Calculations with RPBE, run in SIESTA, provide the electron affinity and minimum direct gap of the 8 films that contain arsenic in the table below. PBE provides the relaxed crystal structures that these calculations start from.

| crystal | crystal structure | film | electron affinity (eV) | minimum direct gap (eV) |
|---|---|---|---|---|
| AlIn4As5(11-20) | R3m | 8.6 Å | 3.680 | 1.2 |
| Ga2In3As2P3(100) | Imm2 | 6.2 Å | 4.428 | 0.9 |
| AlAs(11-20) | wurtzite | 4.0 Å | 3.411 | 2.2 |
| Ga2AsP(11-20) | R3m | 8.0 Å | 3.683 | 1.8 |
| KMgAs(100) | P4/nmm | 4.6 Å | 0.775 | 1.5 |
| In5AsP4(100) | Imm2 | 6.4 Å | 4.194 | 1.0 |
| Ga3As2N(100) | I-4m2 | 3.8 Å | 4.138 | 0.3 |
| Al4GaAs5(100) | Imm2 | 6.1 Å | 4.765 | 0.7 |

When we move to crystals whose electron affinity is larger, the minimum direct gap mostly becomes smaller. Compare Ga2In3As2P3(100) with Ga3As2N(100): the electron affinity is 4.428 eV for Ga2In3As2P3(100) and 4.138 eV for Ga3As2N(100), while the minimum direct gap is 0.9 eV and 0.3 eV. So the crystal with the larger electron affinity here has the larger minimum direct gap. The 4 crystals that contain gallium have a mean electron affinity of 4.253 eV, the others a mean of 3.015 eV.